### Calculated elastic constant C44, band gap and Young's modulus for crystals that contain oxygen

Below are elastic constant C44, band gap and Young's modulus of 12 crystals that contain oxygen. None of the values is measured. They were computed in the unnamed code with PBE+U. Mean atomic mass comes from the chemical formula, not from the calculations.

| crystal | structure | C44 (GPa) | band gap (eV) | mean atomic mass (u) | Young's modulus (GPa) |
|---|---|---|---|---|---|
| PbTiO3 | cubic perovskite | 98.45 | 2.0 | 61 | 232 |
| SnPbO3 | cubic perovskite | 76.53 | 1.0 | 75 | 203 |
| HfPbO3 | cubic perovskite | 69.83 | 2.4 | 87 | 216 |
| PbZrO3 | cubic perovskite | 64.33 | 2.3 | 69 | 200 |
| SiGeO4 | F-43m | 61.01 | 4.0 | 27 | 108 |
| SrCeO3 | P3m1 | 49.95 | 2.2 | 55 | 75 |
| La2ZrPbO6 | R-3 | 37.02 | 2.6 | 67 | 111 |
| TiSiO4 | F-43m | 34.67 | 4.1 | 23 | 72 |
| SnSiO4 | F-43m | 34.46 | 2.8 | 35 | 61 |
| La2SnPbO6 | R-3 | 32.84 | 2.6 | 70 | 104 |
| ZrSiO4 | F-43m | 26.70 | 4.9 | 31 | 57 |
| HfGeO4 | F-43m | 24.19 | 4.5 | 53 | 51 |

Sorting by Young's modulus roughly sorts by elastic constant C44 too. The crystals with a higher Young's modulus mostly show a higher elastic constant C44. Compare La2SnPbO6 with TiSiO4. The Young's modulus of La2SnPbO6 is higher, at 104 GPa against 72 GPa. The elastic constant C44 of La2SnPbO6 is lower, at 32.84 GPa against 34.67 GPa. This breaks the trend. A mean elastic constant C44 of 63.17 GPa holds for the 6 crystals that contain lead. The remaining ones average 38.50 GPa. PbTiO3 has the highest elastic constant C44 in the table: 98.45 GPa. HfGeO4 has the lowest: 24.19 GPa.